Density, effective hole mass and mean nearest-neighbour distance of crystals that contain oxygen

The table lists density, effective hole mass and mean nearest-neighbour distance for 8 crystals that contain oxygen, calculated with PBE in VASP 6.6.1.

| crystal | density (g/cm³) | hole mass (mₑ) | mean nearest-neighbour distance (Å) |
|---|---|---|---|
| Hf2SiGeO8 (R3m) | 3.3 | 2.132 | 1.730 |
| Li4TaNb3Ge4O20 (Pm) | 4.5 | 2.563 | 1.813 |
| MgZn2CdO4 (P1) | 5.1 | 0.646 | 2.016 |
| ZrHfSiGeO8 (Pm) | 6.3 | 1.876 | 1.916 |
| Ca2Bi2O5 (P2_1/c) | 6.4 | 0.947 | 2.169 |
| Ce3TiO8 (P4/mmm) | 6.6 | 1.083 | 2.286 |
| Sc2HfPbO6 (Pmn2_1) | 7.4 | 1.892 | 2.128 |
| RbLaHf2O6 (Amm2) | 7.9 | 1.387 | 2.201 |

RbLaHf2O6 has the highest density in the table (7.9 g/cm³), and Hf2SiGeO8 has the lowest density (3.3 g/cm³). A larger mean nearest-neighbour distance generally goes with a higher density here, though not in every case. The tendency fails for MgZn2CdO4 compared with ZrHfSiGeO8. Its mean nearest-neighbour distance is larger (2.016 Å against 1.916 Å), but its density is lower (5.1 g/cm³ against 6.3 g/cm³).